Minimum optical phonon frequency, density and minimum direct gap of crystals of three elements

The values of minimum optical phonon frequency, density and minimum direct gap in this table are calculated, not measured. They come from PBEsol runs in the unnamed plane-wave code for 18 crystals of three elements. Unlike the other columns, the mean atomic mass follows directly from the formula.

```
crystal            min. optical phonon at Γ (cm⁻¹)  mean atomic mass (u)  density (g/cm³)  minimum direct gap (eV)
BaTiO3 (P4mm)                              −109.86                    47             6.12                    2.219
Li2GeF6 (P321)                               74.62                    22             3.51                    6.342
Rb2PtCl6 (Fm-3m)                             44.53                    64             3.96                    1.794
Ga4AsP3 (R3m)                                55.99                    56             4.48                    1.224
GaIn5P6 (P3m1)                               34.80                    69             4.69                    0.435
SiGe2C3 (P3m1)                              140.04                    35             5.10                    3.168
Al3InAs4 (P-43m)                             65.81                    62             4.28                    1.309
TiSiO4 (F-43m)                               28.46                    23             1.89                    4.367
Li9BiSb2 (Immm)                              43.22                    43             4.07                    0.689
KLuTe2 (R-3m)                                87.08                   117             5.87                    2.141
KAlO2 (P4_12_12)                            −44.29                    25             2.79                    3.841
ZnSiP2 (I-42d)                              100.22                    39             3.45                    1.161
SnSiO4 (F-43m)                             −120.60                    35             2.61                    2.966
LiAlO2 (P4_12_12)                           119.72                    16             2.62                    4.634
TlAgS (Pnma)                                 25.29                   115             8.30                    0.292
AlAgS2 (P6_3/mmc)                            18.33                    50             4.29                    1.848
MgZnO2 (R3m)                                 72.48                    30             4.26                    1.408
LuPO4 (I4_1/amd)                            114.39                    45             6.54                    5.978
```

Sorting by mean atomic mass roughly sorts by minimum direct gap in the opposite direction. The match is not exact. KLuTe2 has a higher mean atomic mass than Li9BiSb2, at 117 u against 43 u. Yet its minimum direct gap is larger, at 2.141 eV against 0.689 eV. The mean minimum direct gap is 3.630 eV for the 7 crystals that contain oxygen. It is 1.855 eV for the remaining ones. Imaginary phonon frequencies are given here as negative numbers. A frequency of this kind means that the structure is unstable in this form.